**Crystals that contain oxygen and their calculated formation energy and band gap**

Listed here are 12 crystals that contain oxygen together with their formation energy and band gap, which were computed with PBEsol using ABINIT 10.8.3. Calculations with PBEsol usually give band gaps that are smaller than measured.

| crystal | structure | formation energy (eV/atom) | band gap (eV) |
|---|---|---|---|
| InAgO | P4/mmm | -0.23 | 0.000 |
| Mg2Zn3O5 | I-4m2 | -1.93 | 1.397 |
| Al2PdO4 | spinel | -2.05 | 0.000 |
| YGa2InO6 | P-3m1 | -2.28 | 1.904 |
| TiAlGa2O6 | R3 | -2.41 | 0.000 |
| ZrTi2Pb3O9 | P4mm | -2.42 | 1.635 |
| Sc2InCuO4 | P-6m2 | -2.47 | 0.000 |
| HfWO4 | P4/mmm | -2.50 | 0.000 |
| ZrSi2GeO8 | Cmm2 | -2.56 | 2.418 |
| KNbO3 | R3m | -2.61 | 2.137 |
| Ta2O5 | Pbam | -2.82 | 3.062 |
| LuYO3 | R32 | -3.59 | 4.230 |

The band gap and the formation energy tend to move in opposite directions: where the band gap is larger, the formation energy is mostly lower. YGa2InO6 and HfWO4 go against this: YGa2InO6 has the larger band gap of the two (1.904 eV against 0.000 eV), yet its formation energy is higher (-2.28 eV/atom against -2.50 eV/atom). The comparison of Mg2Zn3O5 with TiAlGa2O6 yields an exception too, because the band gap of Mg2Zn3O5 is larger (1.397 eV against 0.000 eV) and yet its formation energy is higher, -1.93 eV/atom as opposed to -2.41 eV/atom for TiAlGa2O6.